**Results table: density of states near the Fermi level and volume per atom of crystals that contain hafnium**

The table below lists the density of states near the Fermi level and volume per atom of 18 crystals that contain hafnium, calculated with vdW-DF-cx in SIESTA 5.4.2. Mean atomic masses were derived from the formulas, not obtained from the calculations.

| crystal | structure | DOS within 0.2 eV of the Fermi level (states/eV per atom) | mean atomic mass (u) | volume per atom (Å³) |
|---|---|---|---|---|
| HfMoN2 | C2/m | 0.24 | 76 | 10.7 |
| Hf2TaNbSi4 | Pmmm | 0.47 | 93 | 16.5 |
| HfTiN2 | P4/mmm | 0.41 | 64 | 10.6 |
| Zr2HfV2N5 | R-3m | 0.51 | 53 | 10.5 |
| Hf3BN2 | Immm | 0.23 | 96 | 12.3 |
| HfTi2CN2 | P3m1 | 0.36 | 52 | 10.4 |
| Zr2HfAl2N5 | R-3m | 0.23 | 48 | 10.6 |
| HfNb3N4 | C2/m | 0.38 | 64 | 11.1 |
| HfTaSe4 | P2/m | 0.37 | 113 | 23.2 |
| HfC | rock salt | 0.14 | 95 | 12.4 |
| HfTi3Si4 | Pm | 0.29 | 54 | 15.4 |
| HfTa2 | cubic Laves | 2.11 | 180 | 19.5 |
| HfAl | WC type | 1.09 | 103 | 19.3 |
| Hf3NbN4 | R-3m | 0.33 | 86 | 11.4 |
| HfSi2 | Cmcm | 0.24 | 78 | 16.2 |
| Hf3Zn | Pmm2 | 0.89 | 150 | 19.7 |
| HfTiNb2Si4 | R3m | 0.64 | 66 | 17.2 |
| HfPtTe4 | P2/m | 0.38 | 147 | 28.1 |

Crystals with a larger volume per atom mostly have a higher mean atomic mass as well, though not in every case. Compare HfTiNb2Si4 with Hf3BN2. The volume per atom of HfTiNb2Si4 is larger (17.2 Å³ against 12.3 Å³), yet its mean atomic mass (66 u) is lower than that of Hf3BN2 (96 u). HfTa2 and HfAl have nearly the same volume per atom (19.5 Å³ and 19.3 Å³) but clearly different mean atomic masses (180 u and 103 u). The 8 crystals that contain nitrogen have a mean volume per atom of 10.9 Å³. The others average 18.8 Å³.